### On the mean nearest-neighbour distance, band gap and formation energy of crystals of three elements

Here we turn to 10 crystals of three elements. Their mean nearest-neighbour distance, band gap and formation energy, as listed in the table, come from calculations with LDA performed in CP2K 2026.2.

```
crystal,mean nearest-neighbour distance (Å),band gap (eV),formation energy (eV/atom)
LaGaO3 (R-3c),2.05,3.7,-2.98
Si3Ge3N8 (C2),1.75,3.4,-0.92
Cd3SeS2 (P2/m),2.70,0.0,-0.54
Mo2TeSe3 (P-6m2),2.55,0.2,-0.54
Ga3In2N5 (R3m),1.98,0.3,-0.49
Al4Sb3As (P-43m),2.54,0.8,-0.25
HgSnS2 (P-4m2),2.59,0.0,-0.16
In4Sb3As (P-4m2),2.74,0.0,-0.12
CuBiSe2 (R3m),2.50,0.0,-0.04
FeAgAs (P4/nmm),2.39,0.0,-0.01
```

Crystals with a larger band gap tend to have a lower formation energy. The tendency is not without exceptions. Thus Al4Sb3As has a larger band gap than Cd3SeS2 (0.8 eV against 0.0 eV), yet its formation energy is higher: −0.25 eV/atom compared with −0.54 eV/atom.